Listed here are 10 crystals of space group R-3m that contain germanium together with their bulk modulus, elastic constant C33, Poisson's ratio and elastic constant C13. The calculations used MACE-MPA-0 as implemented in MACE 0.3.16.

| crystal | bulk modulus (GPa) | C33 (GPa) | Poisson's ratio | C13 (GPa) |
|---|---|---|---|---|
| ZrGeO4 | 211.6 | 255 | 0.349 | 181.25 |
| Hf3Ge3N8 | 210.6 | 400 | 0.276 | 114.73 |
| NbGeO4 | 203.6 | 243 | 0.333 | 163.82 |
| Mn2CdFe4Ge | 135.5 | 212 | 0.368 | 82.28 |
| CoNiGe4 | 124.0 | 179 | 0.352 | 98.16 |
| NiRuGe4 | 122.3 | 180 | 0.400 | 105.45 |
| SiGe | 78.5 | 165 | 0.250 | 36.57 |
| Ge3Sn3P8 | 68.6 | 105 | 0.386 | 50.44 |
| CaGe2 | 55.1 | 93 | 0.253 | 37.75 |
| Ge3Sn3As8 | 53.1 | 74 | 0.407 | 42.14 |

On the whole, elastic constant C33 follows bulk modulus: where the bulk modulus is higher, the elastic constant C33 tends to be higher. The trend does not hold for ZrGeO4 and Hf3Ge3N8. Although the bulk modulus of ZrGeO4 is higher (211.6 GPa versus 210.6 GPa), its elastic constant C33 is lower (255 GPa versus 400 GPa). The bulk modulus barely separates ZrGeO4 (211.6 GPa) from Hf3Ge3N8 (210.6 GPa), whereas the elastic constant C33 does: 255 GPa against 400 GPa.